### Computed Young's modulus and elastic constant C33 for crystals of four elements

The table lists Young's modulus and elastic constant C33 for 10 crystals of four elements, all computed with MACE-MPA-0 in MACE.

| crystal | structure | Young's modulus (GPa) | C33 (GPa) |
|---|---|---|---|
| AlFeBi2O6 | P4/mmm | 217.9 | 231 |
| InCu2Au2Bi | I4mm | 52.1 | 104 |
| LiSn2BiO6 | R3 | 136.9 | 159 |
| MnFe2Co2Ni | P4/mmm | 188.8 | 202 |
| Al3GaPN3 | P3m1 | 182.5 | 275 |
| Al2In3BiAs4 | R3m | 44.4 | 88 |
| AlGaIn2O4 | P-6m2 | 166.3 | 361 |
| Rb3Cr2AgO8 | P-3m1 | 13.2 | 58 |
| AlCoRuGe | P4mm | 251.9 | 368 |
| Mn2In8NiCu | P422 | 65.3 | 75 |

A higher Young's modulus usually goes with a higher elastic constant C33. Compare AlFeBi2O6 and AlGaIn2O4: the Young's modulus of AlFeBi2O6 is higher (217.9 GPa against 166.3 GPa), while its elastic constant C33 is lower (231 GPa against 361 GPa). The elastic constant C33 averages 265 GPa over the 5 crystals that contain aluminium and 120 GPa over the rest. At 368 GPa, the elastic constant C33 of AlCoRuGe is the highest here. The elastic constant C33 of Rb3Cr2AgO8, 58 GPa, is the lowest. Calculations like these don't show whether all of these crystals can be made, and some exist only on paper.